## A table of volume per atom, density of states near the Fermi level and density for crystals that contain hafnium

We used GPAW 26.7.0 with PBEsol to calculate the volume per atom, density of states near the Fermi level and density of 11 crystals that contain hafnium, and the table summarizes what came out. The mean atomic mass is not a result of the calculations but follows directly from the formula.

| crystal | structure | volume per atom (Å³) | DOS within 0.2 eV of the Fermi level (states/eV per atom) | density (g/cm³) | mean atomic mass (u) |
|---|---|---|---|---|---|
| HfTi2CN2 | P-3m1 | 10.327 | 0.33 | 8.4 | 52.4 |
| Hf2TiCrN4 | Pmm2 | 10.301 | 0.39 | 10.3 | 64.1 |
| HfTiCo4Ge4 | Cmmm | 13.887 | 0.65 | 9.0 | 75.3 |
| Hf2TiP2O | I4/mmm | 15.418 | 0.72 | 8.7 | 80.5 |
| Hf2NbC2N | P3m1 | 11.626 | 0.27 | 11.6 | 81.3 |
| Hf3NbAlSi3 | Pm | 16.787 | 0.25 | 9.1 | 92.5 |
| ZrHfTa2Si4 | Pmmm | 16.338 | 0.45 | 9.5 | 93.0 |
| HfCu | WC type | 17.009 | 0.95 | 11.8 | 121.0 |
| Hf2Si | I4/mcm | 18.266 | 0.42 | 11.7 | 128.4 |
| Hf2TlC | P6_3/mmc | 17.410 | 0.25 | 13.7 | 143.3 |
| HfSn | CsCl type | 21.424 | 1.30 | 11.5 | 148.6 |

At one end of the range sits HfSn, whose volume per atom is 21.424 Å³, and at the other end sits Hf2TiCrN4, with 10.301 Å³. The mean atomic mass and the volume per atom broadly rise together: a higher mean atomic mass usually comes with a larger volume per atom. Hf2TiCrN4 and HfTi2CN2 go against this tendency: with a mean atomic mass of 64.1 u, Hf2TiCrN4 exceeds HfTi2CN2 (52.4 u) in this respect, yet its volume per atom, 10.301 Å³, is smaller than that of HfTi2CN2, 10.327 Å³. Averaged over the 3 crystals that contain nitrogen, the volume per atom is 10.751 Å³, whereas the remaining crystals average 17.067 Å³.